**Crystals of space group R3m: elastic constant C44, elastic constant C33 and elastic constant C12**

Table below has 7 crystals of space group R3m. Columns: elastic constant C44, elastic constant C33 and elastic constant C12. All values calculated with GFN1-xTB in tblite.

```
crystal	C44 (GPa)	C33 (GPa)	C12 (GPa)
Al4GaP5	33.65	135.03	43
Ga5As2P3	31.41	124.76	41
Al5P4N	30.75	137.72	53
Ga4BAs5	29.51	137.63	51
Si7GeSn2	25.05	135.13	47
Al3Ga4InAs8	20.92	98.63	46
Ga5In2As7	20.67	108.98	40
```

Where the elastic constant C33 is higher, the elastic constant C12 is mostly higher as well. Compare Ga5As2P3 and Al3Ga4InAs8. Ga5As2P3 has the higher elastic constant C33, 124.76 GPa against 98.63 GPa. But its elastic constant C12 is lower, 41 GPa against 46 GPa. The elastic constant C12 of Al5P4N is the highest here, 53 GPa. That of Ga5In2As7 is the lowest, 40 GPa.